### Calculated outward shift of the neighbours and defect formation energy for point defects in crystals that contain gallium

Below are calculated values of the outward shift of the neighbours and defect formation energy for 17 point defects in crystals that contain gallium. The method throughout was SevenNet-l3i5, run in SevenNet 0.13.0.

```
crystal          crystal structure                                                                  defect  mean outward shift of neighbours (Å)  defect formation energy (eV)
AlGa5Se6                         –                Se-on-Ga antisite (site 3 of 3), sheet, cell of 36 atoms                                  0.14                         2.264
GaBP2                          R3m                                       P-on-B antisite, cell of 28 atoms                                  0.24                         0.125
GaMo4S8                      F-43m                                            Mo vacancy, cell of 25 atoms                                  0.00                         3.007
AlGa2BN4                        Pm                       Al-on-Ga antisite (site 2 of 2), cell of 32 atoms                                 −0.06                        −1.897
GaCuSeS                         Cc  Se vacancy, +0.75% biaxial strain in the (001) plane, cell of 31 atoms                                 −0.02                         2.257
Al4GaInN6                       Cm                              Al vacancy (site 1 of 4), cell of 23 atoms                                  0.17                         9.477
Sc3Al3GaIn4BN12                 P3                               N vacancy (site 1 of 8), cell of 23 atoms                                  0.46                         3.221
Al2Ga3Sb3As2                  Imm2                                     Ga-on-Al antisite, cell of 30 atoms                                 −0.02                         0.132
GaInSb2                      P-4m2                                            In vacancy, cell of 31 atoms                                 −0.36                         0.991
AlGa2As3                      P3m1                                            Al vacancy, cell of 53 atoms                                 −0.22                         2.350
TiGa2O5                       C2/c                               O vacancy (site 3 of 3), cell of 31 atoms                                  0.02                         5.119
GaCuO2                    P6_3/mmc                                             O vacancy, cell of 31 atoms                                 −0.07                         4.627
Al5GaAsP5                     Pmm2               P-on-Al antisite (next to 1 As and 3 P), cell of 24 atoms                                  0.02                         2.244
AlGa6SbAs6                      Cm                       Sb-on-Ga antisite (site 3 of 6), cell of 28 atoms                                  0.18                         1.431
AlGa3AsP3                      R3m                                            As vacancy, cell of 31 atoms                                 −0.07                         2.826
AlGaInN3                      P3m1                       Ga-on-Al antisite (site 2 of 2), cell of 36 atoms                                  0.07                         1.648
AlGaIn2N4                      I-4                                     Al-on-Ga antisite, cell of 32 atoms                                 −0.06                        −1.823
```

Of the crystals listed, the Al vacancy in Al4GaInN6 has the highest defect formation energy, at 9.477 eV, whilst the Al-on-Ga antisite in AlGa2BN4 has the lowest, at −1.897 eV. No obvious pattern links the outward shift of the neighbours of these crystals to their defect formation energy.

All defects are taken as neutral. Defect energies refer to exchange of atoms with the pure elements.